### Point defects in crystals that contain germanium: change in volume per atom, maximum gap near the Fermi level and distance to the site's neighbours

For 10 point defects in crystals that contain germanium, the table gives the change in volume per atom, maximum gap near the Fermi level and distance to the site's neighbours as calculated with PBEsol in GPAW.

| crystal | crystal structure | defect | change in volume (%) | max. gap near the Fermi level (eV) | mean distance to neighbours (Å) |
|---|---|---|---|---|---|
| Si4Ge5Sn | Cm | Al-doped, cell of 30 atoms | 0.61 | 0.2 | 2.464 |
| GeC | zinc blende | 12.5% P | 7.47 | 0.3 | 2.255 |
| SiGe2 | I-4m2 | 25% Sb | 8.99 | 0.4 | 2.611 |
| Si4Ge | R-3m | B-doped, cell of 30 atoms | -2.84 | 0.4 | 2.098 |
| Si3Ge | R3m | Sb-doped, +1.5% biaxial strain in the (0001) plane, cell of 28 atoms | 0.56 | 0.5 | 2.579 |
| Ge2Se3S | C2 | V-doped, cell of 36 atoms | -0.61 | 0.6 | 2.252 |
| ZnGeP2 | I-42d | As-doped, cell of 32 atoms | 0.78 | 1.1 | 2.418 |
| GeO2 | P3_121 | 5.56% N | 0.08 | 1.6 | 1.851 |
| HfGeO4 | Pmn2_1 | Ta-doped, cell of 24 atoms | 0.25 | 1.7 | 2.006 |
| Ge3N4 | I-43d | Al-doped, cell of 28 atoms | 0.33 | 1.8 | 1.868 |

Crystals with a larger change in volume per atom mostly have a larger distance to the site's neighbours as well. One departure is seen for GeC with 12.5% P, whose change in volume per atom of 7.47 % is larger than the 0.56 % of Sb-doped Si3Ge, while its distance to the site's neighbours of 2.255 Å is smaller than the 2.579 Å of Sb-doped Si3Ge. For change in volume per atom, the values run between -2.84 % for B-doped Si4Ge and 8.99 % for SiGe2 with 25% Sb.